The elastic constant C11, longitudinal speed of sound and shear modulus shown here for 17 crystals of space group R3m come from PET-OMat-S calculations run in UPET.

```
crystal       C11 (GPa)  longitudinal speed of sound (km/s)  shear modulus (GPa)
Cd8Te3Se4S           63                               3.310                 13.7
In4Sb2AsP            72                               3.635                 20.1
ZnSiSb2              72                               3.734                 17.5
InAlSb2              77                               3.873                 21.6
ZnAlSbTe             83                               4.099                 25.6
GaIn6SbAs6           88                               3.943                 25.9
In7AsP6             103                               4.537                 30.0
Al2SbAs             104                               5.080                 32.0
SrZnGaPt            119                               3.455                 21.4
TiAl2Cu             140                               5.815                 37.8
Si7Ge3              160                               6.877                 56.7
Ni2PdRu2Si10        176                               5.790                 25.5
CoNiPtSi3           186                               4.651                 17.2
CaCdFe4O8           207                               6.436                 48.1
YZnFeO4             221                               6.598                 56.7
TaVC2               280                               5.721                 53.9
Ni4PdPt2            338                               4.823                 77.9
```

The highest longitudinal speed of sound in the table belongs to Si7Ge3 (6.877 km/s), the lowest to Cd8Te3Se4S (3.310 km/s). As a rule, a higher shear modulus goes with a higher longitudinal speed of sound in this table, though not in every case. Compared with CoNiPtSi3, InAlSb2 has the higher shear modulus (21.6 GPa against 17.2 GPa), yet its longitudinal speed of sound, at 3.873 km/s against 4.651 km/s, is lower. Longitudinal speed of sound averages 4.061 km/s among the 6 crystals that contain antimony and 5.274 km/s among the others.